# Density, Fermi velocity, lattice parameter a and density of states near the Fermi level of crystals with the bcc structure: calculated values

In the table that follows, 9 crystals with the bcc structure are listed together with their density, Fermi velocity, lattice parameter a and density of states near the Fermi level. These values were not measured but calculated, with rSCAN in GPAW.

| crystal | density (g/cm³) | mean Fermi velocity (×10⁵ m/s) | a (Å) | DOS within 0.2 eV of the Fermi level (states/eV per atom) |
|---|---|---|---|---|
| Li | 0.5 | 9.20 | 3.491 | 0.4 |
| Ti | 4.7 | 2.98 | 3.244 | 2.2 |
| La | 6.0 | 2.96 | 4.249 | 2.8 |
| V | 6.4 | 4.10 | 2.986 | 1.7 |
| Sn | 7.3 | 15.44 | 3.772 | 0.6 |
| Sb | 7.5 | 14.85 | 3.774 | 0.6 |
| Nb | 8.6 | 5.83 | 3.294 | 1.5 |
| Ta | 16.6 | 6.15 | 3.307 | 1.3 |
| Au | 18.4 | 14.62 | 3.290 | 0.3 |

Crystals with a higher Fermi velocity tended to have a lower density of states near the Fermi level. An exception was found in Sn and Au. Although the Fermi velocity was higher for Sn (15.44 ×10⁵ m/s) than for Au (14.62 ×10⁵ m/s), the density of states near the Fermi level of Sn was higher: 0.6 states/eV per atom against 0.3 states/eV per atom. Of all the crystals listed, La had the highest density of states near the Fermi level and Au the lowest.